# Band gap, ionisation energy and electron affinity of films that contain oxygen

All values in this table were calculated with LDA, using GPAW 26.7.0. It covers the band gap, ionisation energy and electron affinity of 12 films that contain oxygen. All calculations used structures previously relaxed at the PBEsol level.

<table>
<tr><th>crystal</th><th>crystal structure</th><th>film</th><th>band gap (eV)</th><th>ionisation energy (eV)</th><th>electron affinity (eV)</th></tr>
<tr><td>MgTaNbO6(101)</td><td>P-42_1m</td><td>8.4 Å</td><td>2.8</td><td>8.032</td><td>5.2</td></tr>
<tr><td>SnO2(110)</td><td>rutile</td><td>13.5 Å</td><td>0.7</td><td>7.718</td><td>7.1</td></tr>
<tr><td>ScTaO4(001)</td><td>P2/c</td><td>10.2 Å</td><td>3.2</td><td>7.043</td><td>3.8</td></tr>
<tr><td>TiGe2O6(001)</td><td>C2</td><td>17.3 Å</td><td>3.6</td><td>8.643</td><td>5.0</td></tr>
<tr><td>MgZnCdO3(100)</td><td>Imm2</td><td>10.0 Å</td><td>0.9</td><td>5.916</td><td>5.0</td></tr>
<tr><td>ZrO2(001)</td><td>P2_1/c</td><td>7.8 Å</td><td>3.6</td><td>7.476</td><td>3.9</td></tr>
<tr><td>MgO(10-10)</td><td>–</td><td>14 Å, Mg at the surface</td><td>2.8</td><td>5.794</td><td>3.0</td></tr>
<tr><td>SrSb2O6(10-11)</td><td>P-31m</td><td>14.0 Å</td><td>2.0</td><td>7.101</td><td>5.1</td></tr>
<tr><td>Ta2O5(010)</td><td>Cmmm</td><td>13.0 Å</td><td>0.9</td><td>5.915</td><td>5.1</td></tr>
<tr><td>Zr3Hf2O10(100)</td><td>–</td><td>9 Å, Hf at the surface</td><td>3.2</td><td>5.567</td><td>2.4</td></tr>
<tr><td>Zr4HfO10(100)</td><td>I4/m</td><td>8.0 Å</td><td>0.8</td><td>4.388</td><td>3.6</td></tr>
<tr><td>ZnBeO2(110)</td><td>I-42d</td><td>7.5 Å</td><td>2.7</td><td>6.657</td><td>4.0</td></tr>
</table>

In most cases, the crystals with the higher ionisation energy also showed the larger electron affinity. The trend did not hold for ZrO2(001) compared with Ta2O5(010). Although ZrO2(001) had the higher ionisation energy (7.476 eV versus 5.915 eV), its electron affinity (3.9 eV) was smaller than that of Ta2O5(010) (5.1 eV).